# Table of minimum direct gap and elastic constant C44 for crystals that contain titanium

Listed here are 14 crystals that contain titanium together with their minimum direct gap and elastic constant C44, each obtained from a PBEsol calculation in VASP.

| crystal | minimum direct gap (eV) | C44 (GPa) |
|---|---|---|
| ZrTiO4 (I4_1/amd) | 3.43 | 31.5 |
| MgTiN2 (I-42d) | 2.71 | 86.5 |
| Ca2TiSiO6 (P4/mmm) | 2.43 | 135.3 |
| TiPbSeO2 (P4mm) | 1.18 | 21.8 |
| BaSrTiSnO6 (F-43m) | 3.13 | 100.4 |
| SrTi2PbO6 (Fm-3m) | 1.91 | 107.1 |
| TiPtGe (half-Heusler) | 1.80 | 85.1 |
| Sr2TiO4 (I4/mmm) | 2.12 | 69.7 |
| BaTi2SnO6 (Fm-3m) | 1.57 | 110.3 |
| Ce2TiO6 (P-3m1) | 1.13 | 116.4 |
| TiS2 (I-42d) | 1.73 | 11.6 |
| TiAlAu (half-Heusler) | 0.76 | 73.4 |
| TiO2 (fluorite) | 1.80 | 31.3 |
| TiC (zinc blende) | 0.35 | 56.1 |

Of all entries, TiS2 has the lowest elastic constant C44 at 11.6 GPa, and Ca2TiSiO6 the highest at 135.3 GPa. In this table, the minimum direct gap and the elastic constant C44 show no clear relation to each other.